# Young's modulus, band gap and volume per atom for crystals of space group P-4m2

Below you will find 9 crystals of space group P-4m2, each with its Young's modulus, band gap and volume per atom. These numbers were calculated, not measured: the method is LDA, and the program is CP2K. As a rule, LDA gives slightly smaller volumes than measured. The densities are then slightly higher than measured.

```json
[
  {"crystal": "CdSnAs2", "Young's modulus (GPa)": 64, "band gap (eV)": 0.0, "volume per atom (Å³)": 27.19},
  {"crystal": "In2AsP", "Young's modulus (GPa)": 79, "band gap (eV)": 0.0, "volume per atom (Å³)": 26.24},
  {"crystal": "Zn3CdO4", "Young's modulus (GPa)": 87, "band gap (eV)": 0.2, "volume per atom (Å³)": 12.46},
  {"crystal": "Ga2SbAs", "Young's modulus (GPa)": 95, "band gap (eV)": 0.0, "volume per atom (Å³)": 24.97},
  {"crystal": "Si5Sn3", "Young's modulus (GPa)": 116, "band gap (eV)": 0.2, "volume per atom (Å³)": 24.15},
  {"crystal": "ScInN2", "Young's modulus (GPa)": 124, "band gap (eV)": 1.3, "volume per atom (Å³)": 14.52},
  {"crystal": "Si2GeC", "Young's modulus (GPa)": 161, "band gap (eV)": 0.0, "volume per atom (Å³)": 14.53},
  {"crystal": "ScAlN2", "Young's modulus (GPa)": 163, "band gap (eV)": 2.0, "volume per atom (Å³)": 11.97},
  {"crystal": "B2PN", "Young's modulus (GPa)": 516, "band gap (eV)": 0.5, "volume per atom (Å³)": 8.43}
]
```

As a general tendency, the Young's modulus is lower where the volume per atom is larger. Here is one case that does not fit: the volume per atom is 24.15 Å³ for Si5Sn3 and 12.46 Å³ for Zn3CdO4, while the Young's modulus is 116 GPa for Si5Sn3 and 87 GPa for Zn3CdO4, so Si5Sn3 has the higher Young's modulus of the two.